We calculated the work function, density of states near the Fermi level and surface energy of 7 films that contain platinum with PBEsol in SIESTA 5.4.2, and the table collects the results.

```
crystal         crystal structure   film  work function (eV)  DOS within 0.2 eV of the Fermi level (states/eV per atom)  surface energy (J/m²)
Ni2Pt(110)                 I4/mmm  9.3 Å                 5.0                                                        1.6                    2.7
Cu5Pt(10-10)                P-3m1  9.0 Å                 4.8                                                        0.4                    2.1
AuPt(11-20)                  R-3m  7.0 Å                 4.8                                                        0.8                    2.1
CoPtO2(11-20)                R-3m  4.2 Å                 4.6                                                        0.9                    2.0
CdPt3(111)             Cu3Au type  9.2 Å                 5.0                                                        1.0                    1.7
Al2Pt(110)           antifluorite  6.3 Å                 4.4                                                        0.5                    1.6
Al3CuPt(11-20)               P3m1  4.2 Å                 4.5                                                        0.4                    1.6
```

Crystals with a higher surface energy mostly have a larger work function as well. Cu5Pt(10-10) and CdPt3(111) go against this tendency: Cu5Pt(10-10) has the higher surface energy (2.1 J/m² against 1.7 J/m²), yet its work function, 4.8 eV, is smaller than that of CdPt3(111), 5.0 eV.